### Molybdenum vacancies in crystals that contain molybdenum: density of states near the Fermi level, defect formation energy and maximum shift of a host atom

The table below lists the density of states near the Fermi level, defect formation energy and maximum shift of a host atom of 7 molybdenum vacancies in crystals that contain molybdenum, calculated with r2SCAN in the unnamed code.

| crystal | crystal structure | defect | DOS within 0.4 eV of the Fermi level (states/eV per atom) | defect formation energy (eV) | max. shift of a host atom (Å) |
|---|---|---|---|---|---|
| TiMo2SiC4 | P3m1 | Mo vacancy (site 3 of 4), cell of 47 atoms | 0.33 | 2.20 | 0.3 |
| TiMo | Cmmm | Mo vacancy, cell of 31 atoms | 1.14 | 2.86 | 0.2 |
| NbMo2CN2 | P3m1 | Mo vacancy (next to 6 N), cell of 23 atoms | 0.32 | 1.83 | 0.1 |
| TaMoN2 | P-6 | Mo vacancy (site 2 of 3), cell of 35 atoms | 0.33 | −1.08 | 0.1 |
| Al5Mo | R-3c | Mo vacancy, cell of 47 atoms | 0.26 | 1.63 | 0.1 |
| Al2WMo5 | P-4m2 | Mo vacancy (site 1 of 2), cell of 31 atoms | 0.49 | 3.63 | 0.1 |
| Mo3B2 | P4/mbm | Mo vacancy (6-fold site), cell of 29 atoms | 0.47 | 2.01 | 0.1 |

Among these crystals, the Mo vacancy in TaMoN2 has the lowest defect formation energy (−1.08 eV) and the Mo vacancy in Al2WMo5 the highest (3.63 eV). Crystals with a higher defect formation energy mostly have a higher density of states near the Fermi level as well. An exception is the Mo vacancy in NbMo2CN2: its defect formation energy is higher than that of the Mo vacancy in TaMoN2 (1.83 eV against −1.08 eV), yet its density of states near the Fermi level is lower (0.32 states/eV per atom against 0.33 states/eV per atom).